## Net spin moment per atom, degree of spin polarisation near the Fermi level and density of states near the Fermi level for a set of crystals of two elements

Calculated with MS2 in GPAW, the net spin moment per atom, degree of spin polarisation near the Fermi level and density of states near the Fermi level of 13 crystals of two elements are collected in the table below. Structures used here had been relaxed beforehand with PBEsol. No calculation is behind the mean atomic mass. It is fixed by the formula.

| crystal | structure | net moment per atom (μB) | degree of spin polarisation (%) | DOS within 0.2 eV of the Fermi level (states/eV per atom) | mean atomic mass (u) |
|---|---|---|---|---|---|
| Fe3Pt | Cu3Au type | 2.2 | 64.1 | 1.0 | 91 |
| MnBi | NiAs type | 1.8 | 6.3 | 0.4 | 132 |
| Fe3Ge | Cu3Au type | 1.6 | 38.1 | 0.5 | 60 |
| CrTe | NiAs type | 1.8 | 38.4 | 0.6 | 90 |
| CrSe | NiAs type | 1.7 | 37.4 | 0.6 | 65 |
| FeCo2 | P-3m1 | 2.0 | 53.2 | 0.7 | 58 |
| FeAs | rock salt | 1.2 | 56.9 | 1.2 | 65 |
| CoPt | P4/mmm | 1.1 | 44.1 | 0.7 | 127 |
| FeB | Pnma | 0.6 | 53.1 | 0.6 | 33 |
| AlCo | R-3m | 0.7 | 40.2 | 0.6 | 43 |
| Fe2B | I4/mcm | 1.4 | 12.9 | 0.5 | 41 |
| Co2Ir | CdI2 type | 1.4 | 30.1 | 1.1 | 103 |
| GaFe3 | Cu3Au type | 1.7 | 17.4 | 0.5 | 59 |

Of all entries, Fe3Pt has the highest degree of spin polarisation near the Fermi level at 64.1 %, while MnBi has the lowest at 6.3 %. Crystals with a higher degree of spin polarisation near the Fermi level mostly have a higher density of states near the Fermi level as well, though not in every case. Compare FeB with Co2Ir. The degree of spin polarisation near the Fermi level of FeB is higher (53.1 % against 30.1 %), yet its density of states near the Fermi level (0.6 states/eV per atom) is lower than that of Co2Ir (1.1 states/eV per atom).